For 13 crystals that contain magnesium, VASP calculations at the PBEsol level give the Young's modulus, static permittivity and formation energy shown below.

| crystal | Young's modulus (GPa) | static relative permittivity | formation energy (eV/atom) |
|---|---|---|---|
| CaMgAl4O8 (F-43m) | 178.41 | 9.0 | −3.0484 |
| MgZnO2 (Pmm2) | 114.98 | 16.0 | −2.0840 |
| SrMg2AsP (P3m1) | 96.13 | 14.6 | −0.9646 |
| BaMg2P2 (P-3m1) | 95.60 | 16.0 | −0.9572 |
| Mg2GeO4 (I-42d) | 90.09 | 9.7 | −2.3798 |
| MgHfSe3 (R-3) | 75.66 | 25.8 | −1.2416 |
| MgZnS2 (P3m1) | 62.50 | 8.0 | −1.0969 |
| CsMg4P3 (P4/mmm) | 52.31 | 13.3 | −0.6586 |
| Mg3HgSe2S2 (Cmm2) | 43.36 | 9.4 | −1.0214 |
| Mg3TeSeS (P3m1) | 39.23 | 7.6 | −1.1081 |
| Mg4TeSe3 (P3m1) | 36.48 | 7.6 | −1.1053 |
| Mg3Te2Se (P3m1) | 33.92 | 7.9 | −0.9373 |
| CaMgAlAgS4 (I-4) | 33.13 | 7.5 | −1.2032 |

As static permittivity rises, Young's modulus mostly rises too. Against this tendency, the static permittivity of MgHfSe3 exceeds that of CaMgAl4O8 (25.8 against 9.0), while its Young's modulus is lower: 75.66 GPa against 178.41 GPa. Averaged over the 3 crystals that contain oxygen, the Young's modulus is 127.83 GPa. Over the remaining crystals it is 56.83 GPa. These calculations do not show whether all of these crystals can be made. Some exist only on paper.